Substitution energy and change in volume per atom for a set of germanium-doped crystals

Below are the substitution energy and change in volume per atom of 7 germanium-doped crystals. All values were calculated with PBE, using VASP.

| crystal | crystal structure | defect | substitution energy (eV) | change in volume (%) |
|---|---|---|---|---|
| KBe2BO3F2 | R32 | Ge-doped, cell of 36 atoms | 4.588 | 3.3 |
| Si2N2O | Cmc2_1 | Ge-doped, cell of 30 atoms | 2.836 | 1.3 |
| GaInO3 | P6_3/mmc | Ge-doped, cell of 30 atoms | 1.417 | 1.1 |
| ScAl2InO6 | R3 | Ge-doped, cell of 40 atoms | 5.526 | 1.0 |
| ScGaInN3 | P3m1 | Ge-doped, cell of 24 atoms | 1.291 | 0.9 |
| Ca3Hg3As2P | P3 | Ge-doped, cell of 27 atoms | 0.497 | 0.0 |
| AlInS3 | R3c | Ge-doped, cell of 30 atoms | 1.241 | -0.7 |

In most cases, a crystal whose substitution energy is higher also has a larger change in volume per atom. An exception: Ge-doped ScAl2InO6, with a higher substitution energy than Ge-doped Si2N2O (5.526 eV against 2.836 eV), has a change in volume per atom of 1.0 %, which is smaller than the 1.3 % of Ge-doped Si2N2O. The change in volume per atom ranges from -0.7 % for Ge-doped AlInS3 to 3.3 % for Ge-doped KBe2BO3F2. Of the crystals in the table, 4 contain oxygen. Their mean change in volume per atom is 1.7 %, against 0.1 % for the remaining ones.

The energies listed are those of neutral defects, where atoms are exchanged with the pure elements.